12 crystals of two elements with their density, mean nearest-neighbour distance and density of states near the Fermi level, calculated with r2SCAN+rVV10 in VASP 6.6.1. The mean atomic mass is not a calculated result. It follows from the formula.

```
crystal              mean atomic mass (u)  density (g/cm³)  mean nearest-neighbour distance (Å)  DOS within 0.2 eV of the Fermi level (states/eV per atom)
RuW (P4/mmm)                       142.45             16.1                               2.7386                                                        0.9
CaRh2 (cubic Laves)                 81.97              7.8                               2.7989                                                        1.0
VSi2 (Fddd)                         35.70              4.8                               2.4529                                                        0.4
Cd3Pd (Cu3Au type)                 110.91             10.0                               2.9620                                                        0.3
VAl3 (I4/mmm)                       32.97              3.8                               2.6423                                                        0.2
HfTe2 (P6_3/mmc)                   144.56              7.7                               2.9001                                                        0.2
TiRu (CsCl type)                    74.47              8.6                               2.6538                                                        0.2
V3Sb2 (R-3m)                        79.27              7.5                               2.6528                                                        0.8
Nb2Ag (Fmmm)                        97.89              9.2                               2.7832                                                        0.7
ZnPt3 (Cu3Au type)                 162.66             18.4                               2.7497                                                        0.9
InAu (P4/mmm)                      155.89             12.8                               2.9018                                                        0.3
Ge3C (Imm2)                         57.48              5.7                               2.0191                                                        0.1
```

Cd3Pd tops the table in mean nearest-neighbour distance with 2.9620 Å, and Ge3C comes last with 2.0191 Å. Crystals with a larger mean nearest-neighbour distance mostly have a higher mean atomic mass. For Cd3Pd the mean nearest-neighbour distance is larger than for ZnPt3 (2.9620 Å, 2.7497 Å), but the mean atomic mass is lower (110.91 u, 162.66 u). Mean nearest-neighbour distance hardly separates Nb2Ag and ZnPt3 (2.7832 Å, 2.7497 Å), but mean atomic mass does (97.89 u, 162.66 u).